## A computational survey of mean nearest-neighbour distance, density, minimum optical phonon frequency and elastic constant C12 in crystals that contain germanium

Calculated values of the mean nearest-neighbour distance, density, minimum optical phonon frequency and elastic constant C12 are presented for 15 crystals that contain germanium. The calculations were carried out with UPET at the PET-OMat-S level.

```
crystal	mean nearest-neighbour distance (Å)	density (g/cm³)	min. optical phonon at Γ (cm⁻¹)	C12 (GPa)
CuGeP2 (I-42d)	2.29	4.31	96.26	81.65
Si4GeSnC4 (P3m1)	1.97	4.37	81.58	61.06
PdRuGe (P4/nmm)	2.47	9.97	54.60	128.56
SrCaAl7Ge (P4mm)	2.77	2.99	33.52	37.79
GdV2Ge2 (I4/mmm)	2.64	7.59	122.61	113.23
Si3Ge5Sn2 (R3m)	2.48	4.55	35.15	30.89
HfNbGe2 (R-3m)	2.66	9.04	115.96	82.88
MnNiPdGe (F-43m)	2.61	8.89	106.31	140.78
Mg2AgGe (F-43m)	2.94	4.88	65.96	55.74
Si6Ge7Sn2C (P3m1)	2.37	4.34	18.11	51.09
MnCoNiGe (F-43m)	2.50	8.48	166.91	168.28
Ru4SiGe (P-6m2)	2.50	10.13	-128.61	336.49
Pd2SiGe (P4/mmm)	2.65	8.47	54.66	114.57
GeSnC12 (R3m)	1.62	4.96	41.47	125.70
Ti4AlGeC2 (P-6m2)	2.29	4.77	99.11	82.09
```

The highest elastic constant C12 in the table belongs to Ru4SiGe (336.49 GPa), and the lowest to Si3Ge5Sn2 (30.89 GPa). On the whole, the data show a positive tendency, with a higher elastic constant C12 mostly found alongside a higher density. Comparing Si3Ge5Sn2 with CuGeP2 illustrates a departure from the trend. With a density of 4.55 g/cm³ against 4.31 g/cm³, Si3Ge5Sn2 might be expected to follow the pattern, yet its elastic constant C12 of 30.89 GPa is lower than the 81.65 GPa found for CuGeP2. For PdRuGe and Ru4SiGe, the density differs only slightly (9.97 g/cm³ versus 10.13 g/cm³), while the elastic constant C12 differs clearly (128.56 GPa versus 336.49 GPa). Negative entries in the phonon frequency table denote imaginary frequencies, indicating that the structure is not stable in this form.